The table gives minimum direct gap and effective electron mass for 8 sheets that contain indium, calculated with r2SCAN+D3(BJ) in GPAW.

```
crystal               form  minimum direct gap (eV)  electron mass (mₑ)
In4Se3S       single layer                    2.144               0.215
GaIn3Se4          2 layers                    1.499               0.173
Ga2In2Se3S        2 layers                    1.670               0.170
GaIn3Te4          3 layers                    1.001               0.169
InTe              2 layers                    1.510               0.325
GaInS2        single layer                    2.559               0.229
Ga3In3Te2Se4      2 layers                    1.465               0.164
GaInS3        single layer                    2.687               0.407
```

Of all entries, GaInS3 has the largest minimum direct gap (2.687 eV) and GaIn3Te4 the smallest (1.001 eV). Broadly, effective electron mass rises with minimum direct gap. In4Se3S and InTe go against this tendency. The minimum direct gap of In4Se3S is 2.144 eV and that of InTe is 1.510 eV, but the effective electron mass of In4Se3S, 0.215 mₑ, is smaller than that of InTe, 0.325 mₑ. GaIn3Se4 and InTe have nearly the same minimum direct gap, 1.499 eV and 1.510 eV, but clearly different effective electron masses, 0.173 mₑ and 0.325 mₑ.